Table of density and volume per atom for crystals that contain thallium

Calculated quantities: density and volume per atom. Set: 8 crystals that contain thallium. Method: PBE. Program: GPAW. The mean atomic mass is not a calculated result. It follows directly from the chemical formula.

| crystal | structure | density (g/cm³) | mean atomic mass (u) | volume per atom (Å³) |
|---|---|---|---|---|
| TlAuO2 | R-3m | 11.96 | 108 | 15.041 |
| TlBiTe2 | R-3m | 7.71 | 167 | 36.015 |
| LiZn2Tl | I4/mmm | 7.65 | 86 | 18.566 |
| NaTl | I4_1/amd | 6.76 | 114 | 27.921 |
| NbTl6AsSe8 | P-43m | 6.54 | 127 | 32.151 |
| Tl3AsSe4 | I-43m | 6.52 | 125 | 31.970 |
| ScTl3F6 | Fm-3m | 6.25 | 77 | 20.497 |
| TlCdCl3 | cubic perovskite | 4.89 | 85 | 28.765 |

On the whole, volume per atom follows mean atomic mass. Entries with a higher mean atomic mass mostly show a larger volume per atom. The tendency does not hold for TlAuO2 compared with ScTl3F6. Although the mean atomic mass of TlAuO2 is higher (108 u against 77 u), its volume per atom, 15.041 Å³, is smaller than the 20.497 Å³ of ScTl3F6.